The table below gives the lattice parameter c and volume per atom of 8 crystals of space group Pmc2_1 that contain germanium, calculated with PBEsol in Quantum ESPRESSO.

| crystal | c (Å) | volume per atom (Å³) |
|---|---|---|
| CoNiSiGe | 5.219 | 12.23 |
| NiRuGe2 | 5.723 | 13.78 |
| NiPdGe2 | 5.567 | 14.44 |
| PtRuSiGe | 5.699 | 14.59 |
| Pd2SiGe | 5.622 | 15.21 |
| VWGe4 | 6.313 | 15.21 |
| TaVGe4 | 6.363 | 15.78 |
| Y2MgGeSb | 7.406 | 23.47 |

As a rule, the volume per atom is larger where the lattice parameter c is larger, though the trend is not strict. The trend does not hold for NiRuGe2 and Pd2SiGe. Although NiRuGe2 has a larger lattice parameter c (5.723 Å versus 5.622 Å), its volume per atom is smaller, at 13.78 Å³ compared with 15.21 Å³.

Taking only the 3 crystals that contain nickel, the lattice parameter c averages 5.503 Å. The remaining crystals average 6.281 Å. Among these crystals, Y2MgGeSb has the largest lattice parameter c (7.406 Å) and CoNiSiGe the smallest (5.219 Å).